We calculated the formation energy and mean nearest-neighbour distance of 9 crystals of space group R3m with PBEsol in GPAW and give the results in the table.

| crystal | formation energy (eV/atom) | mean nearest-neighbour distance (Å) |
|---|---|---|
| Ba3TiMoO8 | -2.816 | 1.974 |
| NbVCN | -0.863 | 2.101 |
| Sc2CS | -0.861 | 2.199 |
| CuInS2 | -0.463 | 2.351 |
| InCuTeS | -0.291 | 2.423 |
| In2SbAs | -0.122 | 2.679 |
| Au2AsCl | 0.103 | 2.411 |
| B2SbAs | 0.224 | 2.113 |
| TaSiGe2 | 0.627 | 2.429 |

Sorting by mean nearest-neighbour distance roughly sorts by formation energy as well, in the same direction. InCuTeS and B2SbAs go the other way. Although the mean nearest-neighbour distance of InCuTeS is larger (2.423 Å versus 2.113 Å), its formation energy of -0.291 eV/atom is lower than the 0.224 eV/atom found for B2SbAs. The largest mean nearest-neighbour distance in the set belongs to In2SbAs at 2.679 Å, the smallest to Ba3TiMoO8 at 1.974 Å.